Below are the work function and surface energy of 17 films with (010) faces. The calculations used r2SCAN as implemented in the unnamed plane-wave code.

| crystal | crystal structure | film | work function (eV) | surface energy (J/m²) |
|---|---|---|---|---|
| TiRuO4(010) | Cmmm | 13.2 Å | 5.994 | 0.678 |
| Fe6Co5Ni(010) | Cmmm | 11.9 Å | 4.885 | 2.564 |
| NiPtSiGe(010) | P2_1/m | 5.3 Å | 4.787 | 1.541 |
| WMo(010) | Cmmm | 9.0 Å | 4.779 | 3.277 |
| Al3CoRhRu(010) | Amm2 | 6.2 Å | 4.769 | 2.463 |
| TiW(010) | Cmmm | 9.0 Å | 4.701 | 2.616 |
| Cu2GeTe3(010) | Imm2 | 12.6 Å | 4.668 | 0.329 |
| Ta6CN5(010) | Amm2 | 13.7 Å | 4.648 | 3.461 |
| TiNbSiGe(010) | Cm | 3.6 Å | 3.944 | 1.675 |
| MgAl5(010) | C2/m | 7.3 Å | 3.938 | 0.969 |
| CaGaPt(010) | Pnma | 8.8 Å | 3.564 | 1.063 |
| Nb4CN(010) | P2_1/m | 4.7 Å | 3.513 | 2.908 |
| TiAl(010) | C2/m | 7.3 Å | 3.446 | 2.032 |
| Sc6As2S(010) | C2/m | 5.6 Å | 3.423 | 1.452 |
| MgSi(010) | P-1 | 5.8 Å | 3.165 | 0.755 |
| Sc4AlGaN6(010) | C2/m | 4.6 Å | 3.056 | 3.205 |
| HfTi2CN2(010) | Imm2 | 6.5 Å | 2.914 | 1.621 |

No clear trend links the work function to the surface energy across these crystals. Averaged over the 4 crystals that contain nitrogen, the surface energy is 2.799 J/m². For the rest it is 1.647 J/m². The surface energy ranges from 0.329 J/m² for Cu2GeTe3(010) to 3.461 J/m² for Ta6CN5(010). Similar work functions do not guarantee similar surface energies: CaGaPt(010) has 3.564 eV and 1.063 J/m², Nb4CN(010) has 3.513 eV and 2.908 J/m².